### Table of volume per atom and density for crystals that contain silver

We calculate the volume per atom and density of 8 crystals that contain silver. We use PET-OMat-S and run the calculations in UPET. The table below shows the results. We list the mean atomic mass for comparison. It comes from the formula, not from the calculations.

```
crystal        structure  mean atomic mass (u)  volume per atom (Å³)  density (g/cm³)
InAgO2          P6_3/mmc                    64                  15.4              6.9
Al8Ni2CuAgPt4       Imm2                    80                  14.1              9.5
TaNbAg2O6             R3                    59                  12.6              7.7
PrAg2Si2          I4/mmm                    83                  19.5              7.0
Cu2AgAuSn2          I4mm                   112                  18.7              9.9
K2AgSbBr6          Fm-3m                    79                  35.6              3.7
Ta5Ag3              C2/m                   154                  18.1             14.1
Li3Be4AgP4          I4mm                    24                  13.4              3.0
```

The table shows a trend. The mean atomic mass is usually higher in crystals whose density is higher. An exception is TaNbAg2O6 against K2AgSbBr6: TaNbAg2O6 has the higher density of the two (7.7 g/cm³ against 3.7 g/cm³), yet its mean atomic mass of 59 u is lower than that of K2AgSbBr6 (79 u). The atoms of K2AgSbBr6 are heavier, yet K2AgSbBr6 is the less dense crystal. They take up more room: 35.6 Å³ per atom against 12.6 Å³ for TaNbAg2O6. Density is mean atomic mass over volume per atom, so the larger volume decides the matter. Li3Be4AgP4 shows the lowest density, 3.0 g/cm³. Ta5Ag3 shows the highest, 14.1 g/cm³.